Outward shift of the neighbours, gap between filled and empty levels and maximum shift of a host atom across point defects in crystals that contain indium

The table below has 10 point defects in crystals that contain indium in it. The columns are outward shift of the neighbours, gap between filled and empty levels and maximum shift of a host atom. None of it is measured. It all comes from LDA runs in CP2K.

| crystal | crystal structure | defect | mean outward shift of neighbours (Å) | gap between filled and empty levels (eV) | max. shift of a host atom (Å) |
|---|---|---|---|---|---|
| GaIn3Se3S | P3m1 | In-on-Ga antisite, cell of 32 atoms | 0.13 | 0.368 | 0.17 |
| Al5InAs6 | P3m1 | In-on-Al antisite (site 4 of 5), cell of 48 atoms | 0.13 | 1.014 | 0.15 |
| AlInAs2 | P-4m2 | As-on-Al antisite, +2% biaxial strain in the (001) plane, cell of 32 atoms | 0.12 | 0.440 | 0.13 |
| In4TeSe2S | P3m1 | Te-on-Se antisite (site 1 of 2), cell of 32 atoms | 0.07 | 0.211 | 0.07 |
| GaInS2 | P-6m2 | S vacancy (next to 3 In), cell of 31 atoms | -0.23 | 0.539 | 0.23 |
| AgInTe2 | P-4m2 | Ag vacancy, cell of 31 atoms | -0.26 | 0.000 | 0.27 |
| GaIn3Sb4 | I-42m | Ga vacancy, cell of 39 atoms | -0.38 | 0.000 | 0.38 |
| Ga5InSb4As2 | P3m1 | As vacancy (next to 1 Ga and 3 In), cell of 35 atoms | -0.49 | 0.000 | 0.53 |
| Al3In4Sb7 | Cm | Sb vacancy (site 3 of 7), cell of 41 atoms | -0.65 | 0.000 | 2.85 |
| InSe | P6_3/mmc | In vacancy, cell of 31 atoms | -0.74 | 0.000 | 1.33 |

Now group them. Crystals that contain antimony: 3 of them, mean gap between filled and empty levels 0.000 eV. All the others: mean gap between filled and empty levels 0.367 eV. Put the gap between filled and empty levels next to the outward shift of the neighbours. Mostly, when one goes up, so does the other. Here's an exception. The gap between filled and empty levels of the S vacancy in GaInS2, 0.539 eV, is larger than the 0.368 eV of the In-on-Ga antisite in GaIn3Se3S. Even so, the outward shift of the neighbours of the S vacancy in GaInS2 is smaller: -0.23 Å, where the In-on-Ga antisite in GaIn3Se3S has 0.13 Å.